**Computed band gap, effective electron mass and effective hole mass for a set of crystals that contain nitrogen**

Using the unnamed code at the PBE level, we calculated the band gap, effective electron mass and effective hole mass of 11 crystals that contain nitrogen. The results are tabulated below. The mean atomic mass column is taken from the formula rather than from the calculations.

\begin{tabular}{lrrrrr}
\hline
crystal & structure & mean atomic mass (u) & band gap (eV) & electron mass (mₑ) & hole mass (mₑ) \\
\hline
Sr3Li4PbN4 & I-42m & 46.15 & 0.727 & 1.143 & 2.3 \\
LiSiNO & Pca2\_1 & 16.26 & 5.296 & 0.495 & 2.2 \\
Mg2Zn2Si4P3N5 & P1 & 28.42 & 1.777 & 0.607 & 1.9 \\
Lu2Si3N4O3 & P-42\_1m & 44.85 & 2.614 & 0.472 & 1.6 \\
La4Se3N2 & Pnnm & 91.17 & 1.137 & 1.079 & 1.2 \\
Si3Ge2SnN8 & Cm & 32.88 & 1.733 & 0.327 & 0.8 \\
Si2Ge3SnN8 & R-3m & 36.06 & 1.268 & 0.334 & 0.7 \\
Sc5InN6 & P2/m & 35.30 & 0.556 & 0.284 & 0.4 \\
YScAlN3 & P3m1 & 33.81 & 0.376 & 0.290 & 0.4 \\
B6P5N & P31m & 19.48 & 0.884 & 0.340 & 0.4 \\
Ca2Mg4As3N & Cm & 41.61 & 0.560 & 0.157 & 0.3 \\
\hline
\end{tabular}

Sr3Li4PbN4 tops the table for effective hole mass with 2.3 mₑ, while Ca2Mg4As3N comes last with 0.3 mₑ. There is a broad tendency for a larger effective hole mass to go with a larger effective electron mass. The tendency does not hold for LiSiNO and La4Se3N2. The effective hole mass is 2.2 mₑ for LiSiNO and 1.2 mₑ for La4Se3N2, while the effective electron mass is 0.495 mₑ and 1.079 mₑ respectively, so the effective electron mass of LiSiNO is smaller. The comparison of Si3Ge2SnN8 with B6P5N also runs counter to the trend. With 0.8 mₑ, Si3Ge2SnN8 has the larger effective hole mass (the value for B6P5N is 0.4 mₑ), but its effective electron mass of 0.327 mₑ is smaller than the 0.340 mₑ obtained for B6P5N.